# Mean nearest-neighbour distance and surface energy of films that contain silicon

For 9 films that contain silicon, the mean nearest-neighbour distance and surface energy were calculated with PET-OMat-S using UPET, and the results are collected below.

```
crystal        crystal structure    film  mean nearest-neighbour distance (Å)  surface energy (J/m²)
TiCoSi(001)                 Pnma   6.9 Å                                 2.36                  2.508
GdScSi2(010)                Amm2   6.3 Å                                 2.63                  1.552
TiTaSi4(100)                Pmma   5.3 Å                                 2.49                  1.627
CoNiSiGe(010)             Pmc2_1  11.8 Å                                 2.29                  1.885
HfSiS(100)                P4/nmm   5.3 Å                                 2.55                  1.679
SiS2(110)                  I-42d  13.4 Å                                 2.11                  0.555
WSi2(001)                 I4/mmm   3.9 Å                                 2.53                  2.295
PdSi(100)                   Pnma   5.6 Å                                 2.41                  1.340
TiPtSi2(010)              Pmn2_1  16.4 Å                                 2.52                  1.498
```

TiCoSi(001) has the highest surface energy in the table, at 2.508 J/m², and SiS2(110) the lowest, at 0.555 J/m². Sorting the crystals by surface energy does not bring any clear order into the mean nearest-neighbour distance.